The following data cover 16 crystals of the CsCl type. Their density of states near the Fermi level and lattice parameter a were calculated with rSCAN, using VASP. Unlike the other values, the mean atomic mass is fixed by the formula and was not calculated.

```
crystal  mean atomic mass (u)  DOS within 0.2 eV of the Fermi level (states/eV per atom)  a (Å)
LaAg                    123.4                                                      0.869  3.814
YIn                     101.9                                                      0.478  3.752
PbSe                    143.1                                                      0.377  3.752
LaZn                    102.1                                                      1.008  3.748
SnSe                     98.8                                                      0.482  3.659
GeSe                     75.8                                                      0.559  3.458
ZrTi                     69.5                                                      2.113  3.413
TaNb                    136.9                                                      1.427  3.310
NbW                     138.4                                                      0.586  3.229
HfRu                    139.8                                                      0.189  3.222
NbRu                     97.0                                                      1.508  3.157
IrMo                    144.1                                                      1.831  3.129
AlPd                     66.7                                                      0.300  3.052
ZnRe                    125.8                                                      0.835  3.017
AlRu                     64.0                                                      0.747  2.981
AlNi                     42.8                                                      0.396  2.858
```

Of the crystals listed, ZrTi has the highest density of states near the Fermi level (2.113 states/eV per atom) and HfRu the lowest density of states near the Fermi level (0.189 states/eV per atom). Within this set of crystals, the mean atomic mass cannot be read off from the density of states near the Fermi level. Down the group the density of states near the Fermi level decreases without interruption (GeSe 0.559 states/eV per atom, SnSe 0.482 states/eV per atom, PbSe 0.377 states/eV per atom).